Crystals that contain germanium compared by mean nearest-neighbour distance and Debye temperature

The table below lists the mean nearest-neighbour distance and Debye temperature of 9 crystals that contain germanium, all calculated with SevenNet-0 in SevenNet.

```
crystal            structure  mean nearest-neighbour distance (Å)  elastic Debye temperature (K)
Si2GeSnO8                P-1                                 1.82                         761.90
BaGeO3      cubic perovskite                                 2.16                         524.26
ZnGeN2                   R3m                                 1.89                         493.39
Co3IrSi3Ge                Pm                                 2.33                         384.32
Y2HfGeO7                  Cm                                 1.93                         356.37
ZrHfGe2O8                 P2                                 1.92                         355.26
HfCo2Si4Ge                Pm                                 2.34                         313.65
Li2GeS3                   Cc                                 2.28                         270.55
ThPd2Ge2              I4/mmm                                 2.67                         172.58
```

The mean nearest-neighbour distance and the Debye temperature tend to move in opposite directions: a larger mean nearest-neighbour distance mostly goes with a lower Debye temperature. Compare BaGeO3 with ZrHfGe2O8. The mean nearest-neighbour distance is 2.16 Å for BaGeO3 and 1.92 Å for ZrHfGe2O8, so BaGeO3 has the larger mean nearest-neighbour distance, but its Debye temperature is higher: 524.26 K against 355.26 K. For the Debye temperature, the extremes are Si2GeSnO8 (761.90 K) and ThPd2Ge2 (172.58 K), the former being the highest and the latter the lowest. The mean Debye temperature is 499.45 K among the 4 crystals that contain oxygen and 326.90 K among those that do not.